# Table of minimum direct gaps for crystals that contain gallium

The table below lists the minimum direct gaps of 12 crystals that contain gallium, calculated with r2SCAN in VASP. Each crystal structure had first been relaxed with PBEsol, and these calculations build on that. Keep in mind that the mean atomic mass comes straight from the formula, not from the calculations.

\begin{tabular}{lrr}
\hline
crystal & mean atomic mass (u) & minimum direct gap (eV) \\
\hline
GaTlTeSe (Fmmm) & 120.2 & 0.627 \\
GaIn3As2P2 (P3m1) & 78.2 & 0.421 \\
Ga4SbP3 (Amm2) & 61.7 & 0.434 \\
AlGaIn2P4 (R3m) & 56.3 & 1.276 \\
Ga4AsP3 (R3m) & 55.8 & 1.658 \\
Ga5AsP4 (R3m) & 54.7 & 1.701 \\
GaInO3 (R-3) & 46.5 & 2.612 \\
GaInO3 (R3c) & 46.5 & 2.452 \\
Al3GaIn2N6 (Cm) & 38.7 & 2.116 \\
Ga2O3 (C2/m) & 37.5 & 2.968 \\
Ga2O3 (Cmcm) & 37.5 & 2.200 \\
GaBSO2 (Ima2) & 28.9 & 2.755 \\
\hline
\end{tabular}

The minimum direct gap mostly falls as the mean atomic mass rises. GaInO3 (R-3) does not fit this tendency. Its mean atomic mass is higher than that of Ga2O3 (Cmcm) (46.5 u against 37.5 u), yet its minimum direct gap is larger (2.612 eV against 2.200 eV).